For 12 crystals that contain beryllium we have calculated the bulk modulus, shear modulus, entropy at 298 K and mean nearest-neighbour distance with PET-OMAD-S, using UPET, and the results are collected in the following table.

```
crystal           bulk modulus (GPa)  shear modulus (GPa)  entropy at 298 K (J/(K·mol of atoms))  mean nearest-neighbour distance (Å)
Zn3BeTe4 (P-43m)               51.75                 27.2                                   37.0                                 2.52
ZnBeTe2 (P-4m2)                53.28                 31.3                                   33.3                                 2.50
BeCdTeSe (Pmm2)                55.10                 24.0                                   34.9                                 2.42
ZnBeSe2 (P-4m2)                68.72                 38.2                                   28.8                                 2.29
BeHgS2 (P-4m2)                 74.42                 31.5                                   28.9                                 2.23
Be4TeS3 (P-43m)                80.88                 52.6                                   18.6                                 2.16
ZnBeS2 (P-4m2)                 84.03                 45.8                                   22.3                                 2.17
BeS (wurtzite)                 92.02                 63.6                                   15.3                                 2.10
HfBe (CsCl type)              127.87                 76.4                                   25.5                                 2.68
Be5Pd (F-43m)                 145.70                120.3                                   14.1                                 2.23
BePd (CsCl type)              174.46                 66.6                                   24.2                                 2.42
BeRh (CsCl type)              208.18                105.0                                   22.1                                 2.38
```

Of all the crystals in the table, BeRh has the highest bulk modulus, 208.18 GPa, and Zn3BeTe4 the lowest, 51.75 GPa. On the whole, the bulk modulus is higher where the shear modulus is higher. This is a tendency, not a strict law. Zn3BeTe4 is an exception: its shear modulus is higher than that of BeCdTeSe (27.2 GPa against 24.0 GPa), yet its bulk modulus is lower, 51.75 GPa against 55.10 GPa. The 4 crystals that contain tellurium have a mean bulk modulus of 60.25 GPa, the others one of 121.92 GPa.